# Calculated lattice parameter a and density for crystals of space group P-62m that contain germanium

The table below lists the lattice parameter a and density of 10 crystals of space group P-62m that contain germanium, calculated with PET-OMAD-S in UPET. Keep in mind that the mean atomic mass comes straight from the formula, not from the calculations.

| crystal | a (Å) | mean atomic mass (u) | density (g/cm³) |
|---|---|---|---|
| Pt2Ge | 6.7468 | 154 | 16.88 |
| TaPdGe | 6.5758 | 120 | 12.86 |
| Hf3Cu4Ge2 | 6.2974 | 104 | 11.38 |
| TiWGe | 6.9786 | 101 | 10.93 |
| PdMoGe | 6.3166 | 92 | 10.26 |
| ScRuGe | 6.9010 | 73 | 7.69 |
| CaAgGe | 6.9830 | 74 | 5.90 |
| CaCdGe | 7.2261 | 75 | 5.59 |
| CaInGe | 7.4125 | 76 | 5.26 |
| Mg2Ge | 7.0897 | 40 | 3.40 |

As a rule, the density goes down as the lattice parameter a goes up, though not in every case. Pt2Ge does not fit this tendency. Its lattice parameter a is larger than that of Hf3Cu4Ge2 (6.7468 Å against 6.2974 Å), yet its density is higher (16.88 g/cm³ against 11.38 g/cm³). Of all the crystals listed, CaInGe comes out with the largest lattice parameter a (7.4125 Å), while Hf3Cu4Ge2 has the smallest (6.2974 Å).